Mean nearest-neighbour distance and density of states near the Fermi level of films that contain carbon

For 9 films that contain carbon, we calculated the mean nearest-neighbour distance and density of states near the Fermi level with PBEsol, using GPAW. The results are collected in the following table.

```
crystal,crystal structure,film,mean nearest-neighbour distance (Å),DOS within 0.2 eV of the Fermi level (states/eV per atom)
Co2C(001),Pnnm,5.7 Å,1.842,1.28
Nb4Mo2C3(10-10),–,"8 Å, Mo at the surface",2.118,0.78
WC(001),Cmcm,8.9 Å,2.047,0.55
Si5C(100),Imm2,5.3 Å,2.025,0.55
VSiC2(11-20),R3m,6.2 Å,1.847,0.34
Si3C(11-20),R3m,8.3 Å,2.000,0.28
Si4GeC(100),Imm2,7.2 Å,2.138,0.26
HfTaNbC3(010),Imm2,9.0 Å,2.162,0.23
HfC(001),–,"14 Å, Hf at the surface",2.264,0.13
```

The largest mean nearest-neighbour distance in the table belongs to HfC(001), with 2.264 Å, and the smallest to Co2C(001), with 1.842 Å. The mean nearest-neighbour distance and the density of states near the Fermi level tend to move in opposite directions: where the mean nearest-neighbour distance is larger, the density of states near the Fermi level is usually lower.

This does not hold for Nb4Mo2C3(10-10) and VSiC2(11-20). The mean nearest-neighbour distance of Nb4Mo2C3(10-10) is larger (2.118 Å against 1.847 Å), but its density of states near the Fermi level of 0.78 states/eV per atom is higher than the 0.34 states/eV per atom of VSiC2(11-20). Co2C(001) and VSiC2(11-20) have nearly the same mean nearest-neighbour distance (1.842 Å and 1.847 Å), but clearly different values of the density of states near the Fermi level: 1.28 states/eV per atom and 0.34 states/eV per atom.